# Calculated mean nearest-neighbour distance, bulk modulus and Young's modulus of crystals that contain germanium

Calculated values (PBE, the unnamed code) of the mean nearest-neighbour distance, bulk modulus and Young's modulus for 17 crystals that contain germanium follow. The mean atomic mass column follows directly from each formula.

| crystal | mean nearest-neighbour distance (Å) | mean atomic mass (u) | bulk modulus (GPa) | Young's modulus (GPa) |
|---|---|---|---|---|
| ZrSiGe2O8 (Pmmm) | 1.8964 | 32.71 | 204.12 | 282 |
| Ge2SiN4 (P2_1/m) | 1.7891 | 32.77 | 193.32 | 234 |
| TiGeO3 (cubic perovskite) | 2.1009 | 33.70 | 180.74 | 215 |
| Si5Ge (C2/m) | 2.3746 | 35.51 | 83.97 | 146 |
| Ge3SnF8 (C2) | 1.9406 | 40.72 | 7.28 | 13 |
| Si14Ge4SnC (P1) | 2.2687 | 40.72 | 83.63 | 146 |
| Ge3PbO8 (Cmmm) | 1.9386 | 46.09 | 168.44 | 221 |
| Ti4SiGe (P-6m2) | 2.6029 | 48.70 | 137.23 | 198 |
| Si2GeSn (Pmm2) | 2.4743 | 61.88 | 63.36 | 105 |
| TiNiGe2 (Pmn2_1) | 2.4726 | 62.95 | 108.05 | 100 |
| PbGeO3 (R32) | 2.0600 | 65.57 | 127.12 | 111 |
| SiGe11 (P3m1) | 2.4727 | 68.92 | 61.15 | 110 |
| GeSe (rock salt) | 2.8320 | 75.80 | 57.61 | 105 |
| TaNb2Ge6 (C222) | 2.6877 | 89.17 | 145.61 | 258 |
| TaWSi2Ge2 (C2/m) | 2.7031 | 94.37 | 178.15 | 343 |
| TaGe2 (P6_222) | 2.6849 | 108.74 | 150.16 | 257 |
| Pt2SiGe (Pmma) | 2.5013 | 122.72 | 159.73 | 172 |

The highest bulk modulus in the table belongs to ZrSiGe2O8 (204.12 GPa), the lowest to Ge3SnF8 (7.28 GPa). Crystals with a higher Young's modulus mostly have a higher bulk modulus as well. TaNb2Ge6 goes against this: its Young's modulus is higher than that of TiGeO3 (258 GPa against 215 GPa), yet its bulk modulus is lower (145.61 GPa against 180.74 GPa). Mean bulk modulus: 51.42 GPa for the 3 crystals that contain tin, 139.67 GPa for the rest.